Using VASP 6.6.1 with r2SCAN+D3(BJ), we computed the Fermi velocity, volume per atom and density of states near the Fermi level for a set of 8 crystals of two elements, listed in the table that follows.

<table>
<tr><th>crystal</th><th>mean Fermi velocity (×10⁵ m/s)</th><th>volume per atom (Å³)</th><th>DOS within 0.2 eV of the Fermi level (states/eV per atom)</th></tr>
<tr><td>LuS (wurtzite)</td><td>1.899</td><td>25.40</td><td>1.47</td></tr>
<tr><td>Ba2N (R-3m)</td><td>3.090</td><td>34.66</td><td>0.53</td></tr>
<tr><td>CuBr2 (C2/m)</td><td>3.373</td><td>24.60</td><td>0.69</td></tr>
<tr><td>YbSi (Cmcm)</td><td>3.836</td><td>22.43</td><td>0.32</td></tr>
<tr><td>TaSe2 (R-3m)</td><td>5.040</td><td>22.25</td><td>0.53</td></tr>
<tr><td>HgI (CsCl type)</td><td>8.647</td><td>30.31</td><td>0.33</td></tr>
<tr><td>AlAu (CsCl type)</td><td>11.730</td><td>15.79</td><td>0.30</td></tr>
<tr><td>AsS (rock salt)</td><td>12.104</td><td>18.46</td><td>0.59</td></tr>
</table>

The Fermi velocity spans from 1.899 ×10⁵ m/s for LuS up to 12.104 ×10⁵ m/s for AsS. Sorting the table by volume per atom shows that the Fermi velocity mostly goes the other way, so a larger volume per atom tends to go with a lower Fermi velocity. An exception to this trend shows up with HgI and CuBr2. Although HgI has the larger volume per atom of the two (30.31 Å³ against 24.60 Å³), its Fermi velocity is higher, at 8.647 ×10⁵ m/s against 3.373 ×10⁵ m/s.